**Crystals of space group P3m1 that contain chlorine compared by volume per atom, effective hole mass and effective electron mass**

For 6 crystals of space group P3m1 that contain chlorine we computed the volume per atom, effective hole mass and effective electron mass at the LDA level in SIESTA. The results are given in the following table.

```
crystal      volume per atom (Å³)  hole mass (mₑ)  electron mass (mₑ)
CuAgCl2                    20.530            0.87               0.220
Li4I3Cl                    26.782            0.80               0.361
Ag2ICl                     28.264            0.47               0.206
Mg2BrCl3                   21.928            0.81               0.331
Li3Ag3BrCl5                17.991            0.83               0.340
Cu5AuCl6                   18.666            1.17               0.257
```

- The effective hole mass and the volume per atom mostly move in opposite directions here. A crystal with a larger effective hole mass usually has a smaller volume per atom.
- For CuAgCl2 against Li3Ag3BrCl5 it works the other way: the larger effective hole mass belongs to CuAgCl2 (0.87 mₑ against 0.83 mₑ), but the volume per atom of CuAgCl2 is larger (20.530 Å³ against 17.991 Å³).
- The volume per atom is largest for Ag2ICl (28.264 Å³) and smallest for Li3Ag3BrCl5 (17.991 Å³).